**Crystals of four elements: effective electron mass and effective hole mass**

The effective electron mass and effective hole mass below were calculated for 8 crystals of four elements with PBE, using CP2K 2026.2. The geometries used here were relaxed with PBEsol beforehand.

| crystal | electron mass (mₑ) | hole mass (mₑ) |
|---|---|---|
| KLaHf2O6 (Amm2) | 0.54 | 1.295 |
| Cs4SnPb3F12 (Im-3m) | 0.38 | 0.296 |
| ScTaGe2O6 (P4/mmm) | 0.25 | 1.726 |
| AlGaIn2O6 (R3) | 0.23 | 1.900 |
| Sr2ZrPbO6 (Pmm2) | 0.28 | 1.881 |
| Y2ScInN4 (R-3m) | 0.40 | 0.554 |
| Ti4Pt4Sn3Pb (P-43m) | 0.60 | 0.723 |
| ZrHfSi2O8 (I-4m2) | 1.88 | 2.332 |

ZrHfSi2O8 has the largest effective electron mass in the table, 1.88 mₑ, and AlGaIn2O6 the smallest effective electron mass, 0.23 mₑ. No clear trend connects effective electron mass with effective hole mass in this table. Some of these crystals exist only on paper, and calculations like these cannot tell whether all of them can be made.